For 13 point defects in crystals that contain calcium, the outward shift of the neighbours and defect formation energy were calculated with PBEsol. The calculations were run in the unnamed plane-wave code, and the results are collected in the table.

```
crystal,crystal structure,defect,mean outward shift of neighbours (Å),defect formation energy (eV)
CaCuO2,P4/mmm,"Ca-on-Cu antisite, cell of 32 atoms",0.101,-2.80
Ca3Zn2Cu2P4,P-3m1,"Ca-on-Zn antisite, cell of 44 atoms",0.156,-0.05
CaMg2,P6_3/mmc,"Ca-on-Mg antisite (12-fold site), cell of 36 atoms",0.085,0.82
CaCl2O4,–,"Cl vacancy, sheet, cell of 27 atoms",-0.370,1.04
Ca2Al7Cu,P4mm,"Ca vacancy (next to 12 Al and 4 Cu), cell of 39 atoms",-0.024,3.10
Ca3La3Pb2,R-3m,"Pb vacancy (site 2 of 2), cell of 31 atoms",0.072,3.26
CaFeSO,P6_3mc,"S vacancy, cell of 31 atoms",-0.593,3.32
CaZn5O6,P3m1,"O vacancy (site 2 of 6), cell of 35 atoms",-0.184,3.95
CaNi3O4,Pm-3n,"O vacancy, cell of 31 atoms",-0.008,4.01
Sr2Ca2Sb2O,Imm2,"O vacancy, cell of 34 atoms",0.100,6.17
RbCaF3,cubic perovskite,"F vacancy, cell of 39 atoms",0.000,6.38
Ca2PtO4,Pbam,"Pt-on-Ca antisite, cell of 28 atoms",-0.003,6.51
SrCaF4,P4/mmm,"Ca vacancy, cell of 47 atoms",0.256,13.80
```

The outward shift of the neighbours cannot be told from the defect formation energy here, since no clear relation between the two is found. All defects are taken as neutral. Their energies are given for atoms exchanged with the pure elements.